# Elastic constant C44, elastic constant C13 and formation energy of crystals of four elements

Calculated with SevenNet-0 in SevenNet, the elastic constant C44, elastic constant C13 and formation energy of 9 crystals of four elements are summarized in the following table.

| crystal | C44 (GPa) | C13 (GPa) | formation energy (eV/atom) |
|---|---|---|---|
| Ba2ZrHfO6 (P4/mmm) | 85.67 | 88 | -3.345 |
| La2YScO6 (P-3m1) | 17.46 | 63 | -3.192 |
| ScZn4InO7 (P6_3/mmc) | 39.47 | 88 | -1.863 |
| AlInCu2O4 (P-3m1) | 17.09 | 107 | -1.542 |
| BaRu2PbO6 (P4/mmm) | 58.38 | 130 | -1.349 |
| HfMoCN (R3m) | 11.41 | 157 | -0.826 |
| Ca3Ag3As2P (P-62m) | 22.11 | 43 | -0.765 |
| TiTaCo3Ru3 (P-4m2) | 54.39 | 193 | -0.220 |
| Na2GaBC2 (P-6m2) | 30.55 | 43 | 0.502 |

The elastic constant C44 ranges from 11.41 GPa for HfMoCN to 85.67 GPa for Ba2ZrHfO6. In the present data, formation energy and elastic constant C44 vary largely independently of each other.